# Formation energy, elastic constant C13 and lattice parameter a across a set of crystals of space group P3m1 that contain selenium

The table below lists the formation energy, elastic constant C13 and lattice parameter a of 14 crystals of space group P3m1 that contain selenium. All values were calculated with PBEsol in the unnamed code.

```
crystal,formation energy (eV/atom),C13 (GPa),a (Å)
MgCdSe2,-0.89,36,4.26
Mg2ZnCdSe4,-0.90,37,4.17
Cd6TeSe5,-0.53,36,4.35
Mg3Hg3Te4Se2,-0.57,28,4.48
MgCd5Se3S3,-0.71,39,4.19
Cd3Te2Se,-0.43,31,4.49
Zn3HgSeS3,-0.61,46,3.91
Cd4TeSe3,-0.51,35,4.37
Zn3TeSeS,-0.58,36,4.02
Cd2TeSe,-0.46,32,4.44
Mg6TeSeS4,-1.26,35,4.12
Cd6SeS5,-0.63,44,4.15
Mg4TeSe2S,-1.14,34,4.25
InAgSe2,-0.30,36,4.29
```

As a rule, crystals with a higher elastic constant C13 have a smaller lattice parameter a, though the rule does not hold in every case. One exception is given by MgCd5Se3S3 and Zn3TeSeS, with values of elastic constant C13 of 39 GPa and 36 GPa and values of lattice parameter a of 4.19 Å and 4.02 Å. Here the crystal with the higher elastic constant C13, MgCd5Se3S3, has the larger lattice parameter a.